**Maximum zone-centre phonon frequency without LO shift, Poisson's ratio and longitudinal speed of sound for crystals that contain hafnium**

For 9 crystals that contain hafnium, the table lists maximum zone-centre phonon frequency without LO shift, Poisson's ratio and longitudinal speed of sound as calculated at the PET-MAD-S 1.6 level in UPET 0.3.1. The mean atomic mass needs no calculation. I derived it from the formula of each crystal.

```
crystal	structure	mean atomic mass (u)	max. phonon at Γ, no LO shift (cm⁻¹)	Poisson's ratio	longitudinal speed of sound (km/s)
ZrHfNb2N4	P-6m2	64	665	0.202	7.1
HfSiSe	P4/nmm	95	338	0.209	4.4
Zr3Hf5Si8	Pm	87	413	0.228	5.5
Hf2SiC	Pmn2_1	99	600	0.228	5.0
Zr3HfN4	C2/m	64	499	0.242	6.6
HfWN2	P-6	98	716	0.262	5.9
HfNbC2	P-6m2	74	680	0.264	6.2
HfWO4	P2_1	71	711	0.310	5.4
HfCu2WO6	R-3	59	807	0.349	6.0
```

On the whole, the Poisson's ratio rises with the maximum zone-centre phonon frequency without LO shift, though not for every pair. The tendency does not hold for ZrHfNb2N4 and Zr3Hf5Si8. Although ZrHfNb2N4 has the higher maximum zone-centre phonon frequency without LO shift, 665 cm⁻¹ compared with 413 cm⁻¹, its Poisson's ratio of 0.202 is lower than the 0.228 of Zr3Hf5Si8. Mean maximum zone-centre phonon frequency without LO shift: 450 cm⁻¹ for the 3 crystals that contain silicon, 680 cm⁻¹ for the rest.